Results for point defects in crystals that contain lead, substitution energy and distance to the site's neighbours

Calculated here with r2SCAN in the unnamed code: substitution energy and distance to the site's neighbours of 8 point defects in crystals that contain lead, one row per crystal.

```json
[
  {"crystal": "SrHfTiPbO6", "crystal structure": "Pmm2", "defect": "Ni-doped, cell of 40 atoms", "substitution energy (eV)": 9.30, "mean distance to neighbours (Å)": 1.902},
  {"crystal": "Ge7Pb", "crystal structure": "Pmm2", "defect": "N-doped, cell of 32 atoms", "substitution energy (eV)": 1.72, "mean distance to neighbours (Å)": 2.234},
  {"crystal": "PbTiO3", "crystal structure": "P4mm", "defect": "Lu-doped, cell of 40 atoms", "substitution energy (eV)": 1.55, "mean distance to neighbours (Å)": 2.136},
  {"crystal": "Pb6Te2Se3S", "crystal structure": "P3m1", "defect": "In-doped, cell of 36 atoms", "substitution energy (eV)": 0.66, "mean distance to neighbours (Å)": 3.014},
  {"crystal": "Ti3Pb2O8", "crystal structure": "C2/m", "defect": "Ga-doped, cell of 26 atoms", "substitution energy (eV)": 0.46, "mean distance to neighbours (Å)": 1.847},
  {"crystal": "Si11Pb", "crystal structure": "P3m1", "defect": "Al-doped, cell of 48 atoms", "substitution energy (eV)": 0.34, "mean distance to neighbours (Å)": 2.421},
  {"crystal": "La5Pb3", "crystal structure": "P6_3/mcm", "defect": "Sr-doped, cell of 32 atoms", "substitution energy (eV)": 0.11, "mean distance to neighbours (Å)": 3.524},
  {"crystal": "Pb5Te3Se2", "crystal structure": "R-3m", "defect": "Li-doped, cell of 30 atoms", "substitution energy (eV)": -0.25, "mean distance to neighbours (Å)": 3.035}
]
```

Looking down the distance to the site's neighbours column, the values run from 1.847 Å for Ga-doped Ti3Pb2O8 to 3.524 Å for Sr-doped La5Pb3. Crystals with a larger distance to the site's neighbours tend to have a lower substitution energy, though not in every case. Compared with Ga-doped Ti3Pb2O8, N-doped Ge7Pb has a larger distance to the site's neighbours, 2.234 Å against 1.847 Å, and nevertheless a higher substitution energy, 1.72 eV against 0.46 eV. Among the 3 crystals that contain oxygen, the mean distance to the site's neighbours comes to 1.962 Å, while the others have a mean of 2.846 Å. Defect energies are for neutral defects, with atoms exchanged with the pure elements.